For this report I calculated the shear modulus and density of 12 crystals that contain sulfur, using MACE-MPA-0 in MACE, and the results are gathered in the table below.

| crystal | shear modulus (GPa) | density (g/cm³) |
|---|---|---|
| Pb8Te6SeS (P-1) | 21 | 7.812 |
| FeBiSO2 (P4mm) | 39 | 6.507 |
| CoNiS2 (P-3m1) | 16 | 5.770 |
| Sn4Se3S (Pmmm) | 20 | 5.702 |
| BaHfS3 (cubic perovskite) | 37 | 5.492 |
| AlGaIn6Te7S (Cm) | 11 | 5.385 |
| Zn2CdHgS4 (P-42m) | 23 | 5.114 |
| Sc3Sb2S (P-3m1) | 41 | 4.972 |
| La2NiS4 (I4/mmm) | 23 | 4.859 |
| KLaRu2S6 (P4/mmm) | 13 | 4.594 |
| ScBS3 (I-4m2) | 48 | 2.860 |
| HfP2S6 (Fdd2) | 5 | 2.802 |

Pb8Te6SeS comes out with the highest density in the table, 7.812 g/cm³, whilst HfP2S6 has the lowest density, 2.802 g/cm³. The density and the shear modulus do not appear to be related in any obvious way here.

Calculations of this kind do not show whether all of these crystals can actually be made, and some of them exist only on paper.